A table of electron affinity and minimum direct gap for films with (110) faces

The table lists the electron affinity and minimum direct gap of 6 films with (110) faces. All values were calculated with PBEsol in SIESTA 5.4.2. Before the calculations, each structure was relaxed with HSE06.

```
crystal        crystal structure    film  electron affinity (eV)  minimum direct gap (eV)
ZnCN2(110)                 I-42d   9.3 Å                     2.5                      3.8
MgZnSe2(110)               I-42d   8.2 Å                     3.6                      2.5
Cu2SiS3(110)              Cmc2_1  10.9 Å                     3.8                      1.8
Mg3BN3(110)               P4/mmm   8.7 Å                     3.1                      1.1
HfCu2Se3(110)               C2/m  11.2 Å                     4.5                      1.0
AlWO4(110)                  C2/m   4.8 Å                     3.9                      1.0
```

Ordering the crystals by rising minimum direct gap puts them roughly in order of falling electron affinity. The tendency does not hold for MgZnSe2(110) and Mg3BN3(110). With 2.5 eV, MgZnSe2(110) has a larger minimum direct gap than Mg3BN3(110) (1.1 eV), while its electron affinity, 3.6 eV, is larger than that of Mg3BN3(110) (3.1 eV). Of all entries, HfCu2Se3(110) has the largest electron affinity (4.5 eV) and ZnCN2(110) the smallest electron affinity (2.5 eV).